### On the density, Fermi velocity, density of states near the Fermi level and volume per atom of elemental crystals

The following table gives the density, Fermi velocity, density of states near the Fermi level and volume per atom of 10 elemental crystals. Every value in it was calculated with PBEsol in GPAW.

| crystal | structure | density (g/cm³) | mean Fermi velocity (×10⁵ m/s) | DOS within 0.2 eV of the Fermi level (states/eV per atom) | volume per atom (Å³) |
|---|---|---|---|---|---|
| Ir | P6_3/mmc | 22.7 | 5.783 | 0.980 | 14.1 |
| Ir | P4_2/mnm | 22.4 | 3.639 | 1.071 | 14.3 |
| Pd | Cmcm | 11.6 | 3.179 | 1.646 | 15.3 |
| Ag | fcc | 10.8 | 14.113 | 0.263 | 16.6 |
| Ag | bcc | 10.7 | 13.720 | 0.279 | 16.8 |
| Ag | Cmcm | 10.3 | 12.999 | 0.241 | 17.4 |
| Zn | fcc | 7.7 | 13.846 | 0.315 | 14.0 |
| Cr | bcc | 7.7 | 5.359 | 0.687 | 11.2 |
| La | I4/mmm | 6.8 | 4.044 | 1.950 | 34.1 |
| V | bcc | 6.5 | 4.037 | 1.727 | 13.1 |

If I compare two crystals from the table, the one with the higher Fermi velocity more often than not has the lower density of states near the Fermi level. I would point to Zn and Ag (Cmcm) as a case that goes against this. Although Zn has the higher Fermi velocity (13.846 ×10⁵ m/s, compared with 12.999 ×10⁵ m/s), its density of states near the Fermi level (0.315 states/eV per atom) is higher than that of Ag (Cmcm) (0.241 states/eV per atom). Of the crystals in the table, Ag (fcc) has the highest Fermi velocity (14.113 ×10⁵ m/s) and Pd the lowest (3.179 ×10⁵ m/s).